# Computed transverse speed of sound, Poisson's ratio and refractive index: crystals of space group R3m

In this example we computed the transverse speed of sound, Poisson's ratio and refractive index of 13 crystals of space group R3m. Every calculation used PBEsol and was run in VASP.

\begin{tabular}{lrrr}
\hline
crystal & transverse speed of sound (km/s) & Poisson's ratio & long-wavelength refractive index \\
\hline
Cs2CdSeSO6 & 1.930 & 0.30 & 1.82 \\
AlGaO3 & 4.514 & 0.30 & 1.95 \\
AlInO3 & 3.919 & 0.30 & 2.00 \\
VGa3O7 & 3.311 & 0.34 & 2.05 \\
ScZnInO4 & 3.118 & 0.35 & 2.16 \\
AlBN2 & 6.517 & 0.26 & 2.21 \\
HfGeO3 & 2.606 & 0.33 & 2.22 \\
ScAlN2 & 4.089 & 0.35 & 2.45 \\
BeCd3SeS3 & 2.183 & 0.34 & 2.54 \\
ZnAlPS & 3.526 & 0.29 & 2.67 \\
Al2AsP & 3.723 & 0.27 & 2.98 \\
Al3In2P5 & 3.369 & 0.28 & 3.04 \\
KNbS3 & 2.381 & 0.35 & 3.56 \\
\hline
\end{tabular}

In this set of crystals, the refractive index told us little about the transverse speed of sound. We saw no clear pattern between them. Looking down the refractive index column, we found the largest value for KNbS3 (3.56) and the smallest for Cs2CdSeSO6 (1.82). With a refractive index of 2.21, AlBN2 was almost level with HfGeO3 at 2.22. The transverse speed of sound, however, was 6.517 km/s for AlBN2 and 2.606 km/s for HfGeO3. Averaged over the 6 crystals that contain oxygen, the refractive index was 2.03. Averaged over the others, it was 2.78.